**Computed values of maximum atomic spin moment and band gap on the k-point mesh across crystals of four elements**

Calculations with PBE+U in VASP 6.6.1 were carried out for 8 crystals of four elements. The table gives the resulting maximum atomic spin moment and band gap on the k-point mesh. A gap below 0.1 eV counts as zero. Mean atomic masses are included for reference. They follow from the formula and are not outputs of the calculations.

```
crystal	structure	max. spin moment of an atom (μB)	gap on the k-point mesh (eV)	mean atomic mass (u)
KCoSi3O8	P-1	3.09	1.65	23.9
ScNiBO4	Pmc2_1	1.80	3.25	25.5
Ca2Mg2MnO5	R-3m	4.59	3.03	26.4
VMn3Al2O8	C2/m	4.58	0.34	28.4
ZnCr4CuO8	F-43m	2.95	0.00	33.2
Sr3MnGe5O14	P321	4.61	1.39	39.3
MgVSb2O6	R3	1.02	1.53	41.5
SrYNiO4	Pnma	1.33	0.00	42.7
```

There is a general tendency for the mean atomic mass to be lower in crystals with a larger band gap on the k-point mesh. One departure from the trend concerns MgVSb2O6 and VMn3Al2O8. With a band gap on the k-point mesh of 1.53 eV, MgVSb2O6 lies above VMn3Al2O8 at 0.34 eV, but its mean atomic mass, 41.5 u, is higher than that of VMn3Al2O8, 28.4 u.